The table lists the maximum atomic spin moment and density of states near the Fermi level of 12 films with (11-20) faces, calculated with r2SCAN in the unnamed code. The geometries used here come from an earlier relaxation with PBEsol.

```
crystal          crystal structure   film  max. spin moment of an atom (μB)  DOS within 0.2 eV of the Fermi level (states/eV per atom)
MnFeNi(11-20)                 P3m1  3.6 Å                              3.80                                                      0.613
FeCo2(11-20)                 P-6m2  6.1 Å                              3.07                                                      0.748
Fe3Ge2(11-20)                P-6m2  7.9 Å                              2.73                                                      0.672
Co2RhRu2(11-20)                R3m  5.2 Å                              2.08                                                      1.276
CoCu2Ru(11-20)                P3m1  7.7 Å                              2.07                                                      0.699
CoAg(11-20)                WC type  8.0 Å                              2.00                                                      0.675
Co3Ru4(11-20)                 R-3m  5.2 Å                              1.95                                                      1.128
TaCo2Cu(11-20)                P3m1  8.0 Å                              1.94                                                      0.907
CoNiCu4(11-20)                R-3m  3.8 Å                              1.89                                                      0.536
CoW(11-20)                 WC type  8.1 Å                              1.63                                                      0.780
Ni6Pt(11-20)                  R-3m  3.8 Å                              0.97                                                      1.191
MgZnCuO3(11-20)               P3m1  9.6 Å                              0.63                                                      0.217
```

The maximum atomic spin moment is largest for MnFeNi(11-20), at 3.80 μB, and smallest for MgZnCuO3(11-20), at 0.63 μB. Sorting by maximum atomic spin moment gives no clear ordering of the density of states near the Fermi level. Averaged over the 3 crystals that contain iron, the maximum atomic spin moment is 3.20 μB. Over the remaining crystals it is 1.68 μB.